## Crystals that contain oxygen, with calculated density and Debye temperature

This table gives the density and Debye temperature of 7 crystals that contain oxygen. The values come from PBE calculations run in the unnamed plane-wave code.

| crystal | density (g/cm³) | elastic Debye temperature (K) |
|---|---|---|
| Mg2TiGeO6 (R3) | 4.27 | 674.73 |
| YTiAl2O6 (Imm2) | 4.75 | 605.15 |
| Sc3InO6 (R3) | 4.69 | 573.12 |
| LuScSi2O7 (C2) | 4.77 | 542.73 |
| Hf2SiGeO8 (I-4) | 7.86 | 526.39 |
| AlGaIn2O6 (R3) | 6.25 | 524.99 |
| In4AsPO10 (P1) | 5.56 | 374.99 |

Among these crystals, the density is highest for Hf2SiGeO8 (7.86 g/cm³). It is lowest for Mg2TiGeO6 (4.27 g/cm³). The density mostly falls as the Debye temperature rises. Crystals with a higher Debye temperature usually show a lower density. Hf2SiGeO8 and In4AsPO10 form an exception. The Debye temperature of Hf2SiGeO8 is 526.39 K, against 374.99 K for In4AsPO10. The density of Hf2SiGeO8 is 7.86 g/cm³, which is higher than the 5.56 g/cm³ of In4AsPO10. The Debye temperature is almost equal for Hf2SiGeO8 (526.39 K) and AlGaIn2O6 (524.99 K). The density is 7.86 g/cm³ for Hf2SiGeO8 and 6.25 g/cm³ for AlGaIn2O6.